### Crystals of space group I2_12_12_1: volume per atom and lattice parameter b

We calculate the volume per atom and lattice parameter b of 7 crystals of space group I2_12_12_1 with PET-MAD-S 1.6, running UPET 0.3.1, and collect the results in this table. The formula alone fixes the mean atomic mass, so this column is not a calculated result.

| crystal | volume per atom (Å³) | mean atomic mass (u) | b (Å) |
|---|---|---|---|
| LaTiNO2 | 12.27 | 47 | 5.62 |
| BeGeTeC | 16.76 | 55 | 4.98 |
| ZnGeAsP | 21.26 | 61 | 5.59 |
| Zn3Sn2PbAs5P | 25.29 | 87 | 5.89 |
| CdSnAsP | 26.89 | 84 | 6.08 |
| MgGeSbAs | 27.89 | 73 | 6.27 |
| CdPbAsP | 28.36 | 106 | 6.15 |

A larger volume per atom generally goes with a larger lattice parameter b in this table. BeGeTeC breaks the pattern relative to LaTiNO2. Its volume per atom is larger (16.76 Å³ against 12.27 Å³), while its lattice parameter b is smaller (4.98 Å against 5.62 Å). The table's largest lattice parameter b belongs to MgGeSbAs (6.27 Å), its smallest to BeGeTeC (4.98 Å).